Results for crystals of space group C222 that contain oxygen: mean nearest-neighbour distance, lattice parameter c, band gap and formation energy

The table below lists mean nearest-neighbour distance, lattice parameter c, band gap and formation energy for 13 crystals of space group C222 that contain oxygen. All values were calculated with PBE in VASP.

```
crystal     mean nearest-neighbour distance (Å)  c (Å)  band gap (eV)  formation energy (eV/atom)
Ti2SnO6                                   1.832   6.45          3.416                       -2.46
ZrSi3O8                                   1.818   5.19          4.245                       -2.64
WGe2O6                                    1.797   5.50          0.000                       -1.51
ZrHfTa2O8                                 2.054   5.72          0.000                       -2.96
HfNb3O8                                   2.042   5.67          0.000                       -2.70
TiSi3O8                                   1.804   5.09          2.998                       -2.65
Hf3TiO8                                   2.017   5.59          3.000                       -3.43
Ti3NbO8                                   1.970   5.47          0.000                       -2.95
ZrHfGe2O8                                 1.951   5.45          2.790                       -2.47
Ti2CO6                                    1.579   5.78          3.101                       -2.34
MgZn8CuO10                                1.995   4.63          0.000                       -1.43
Ti2TaNbO8                                 2.003   5.56          0.000                       -2.83
Sn2CO6                                    1.643   6.07          1.559                       -1.06
```

- The trend is negative. Crystals whose formation energy is higher usually show a smaller mean nearest-neighbour distance.
- MgZn8CuO10 and TiSi3O8 do not fit. With -1.43 eV/atom against -2.65 eV/atom, MgZn8CuO10 has the higher formation energy. Its mean nearest-neighbour distance, 1.995 Å, is nonetheless larger than that of TiSi3O8, 1.804 Å.
- Mean formation energy: -2.89 eV/atom for the 4 crystals that contain hafnium, -2.21 eV/atom for the rest.
- The formation energy ranges from -3.43 eV/atom for Hf3TiO8 to -1.06 eV/atom for Sn2CO6.